**Table of densities for crystals of space group Fm-3m that contain selenium**

The table lists the densities of 14 crystals of space group Fm-3m that contain selenium, calculated with PBE in VASP 6.6.1. Values of the mean atomic mass were obtained from the formula, not from the calculations.

```
crystal     mean atomic mass (u)  density (g/cm³)
Ca2SiSe6                    64.7            4.484
MoSe3                       83.2            7.910
GaSe3                       76.7            6.228
ZnSe3                       75.6            6.403
Te7Se                      121.5            7.408
TiGeSn2Se6                  83.2            5.426
SeBr2Cl6                    50.2            2.932
ZnSe7                       77.3            6.206
NaCaSe6                     67.1            2.841
BeSe3                       61.5            5.600
NaSe7                       72.0            5.751
AsSe3                       78.0            6.412
Sn3Se                      108.8            6.966
SnSe3                       88.9            6.594
```

The density ranges from 2.841 g/cm³ for NaCaSe6 to 7.910 g/cm³ for MoSe3. A higher mean atomic mass is mostly accompanied by a higher density in this table. TiGeSn2Se6 and ZnSe3 do not follow this trend. TiGeSn2Se6 has the higher mean atomic mass (83.2 u against 75.6 u), but its density is lower (5.426 g/cm³ against 6.403 g/cm³). The lower density of TiGeSn2Se6 relative to ZnSe3 despite its heavier atoms is explained by the volume per atom: 25.45 Å³ for TiGeSn2Se6 and 19.60 Å³ for ZnSe3.